We calculate the shear modulus and Debye temperature of 16 crystals that contain nitrogen with PET-MAD-S 1.6, running UPET 0.3.1, and collect the results in this table.

```
crystal,structure,shear modulus (GPa),elastic Debye temperature (K)
B4PN3,P3m1,242.51,1440.40
TiNbN2,P-3m1,193.14,800.97
HfTi2MoN4,Pmm2,189.96,707.64
ZrHf5C3N3,Cm,163.03,524.89
ZrHfMo2N4,P-6m2,150.99,582.38
Hf2Mo2CN3,R-3m,140.12,523.73
Ta6C2N,P312,130.53,406.93
Zr3Hf2SiCN3,Imm2,126.77,527.18
ZrHfNbN3,I4mm,115.26,506.36
Nb4CN2,I-4m2,99.38,510.47
Zr4AlSiN2,P-6m2,92.04,520.93
Si5PbN8,Pm,86.82,628.23
InAlN2,P3m1,83.53,553.63
AlGa4As3N2,R3m,49.36,390.33
Ga4SbAs4N,R3m,31.59,286.53
NaHfCuN2,P-4m2,27.96,282.59
```

- In most cases, a crystal whose shear modulus is higher also has a higher Debye temperature.
- Compare Ta6C2N with InAlN2: Ta6C2N has a higher shear modulus (130.53 GPa against 83.53 GPa), and still its Debye temperature is lower (406.93 K against 553.63 K).
- A further exception involves Hf2Mo2CN3 and Si5PbN8. Hf2Mo2CN3 has the higher shear modulus (140.12 GPa against 86.82 GPa), but its Debye temperature is lower (523.73 K against 628.23 K).
- B4PN3 has the highest shear modulus in the table, at 242.51 GPa, and NaHfCuN2 has the lowest, at 27.96 GPa.
- The mean shear modulus is 74.98 GPa among the 3 crystals that contain aluminium and 130.62 GPa among the others.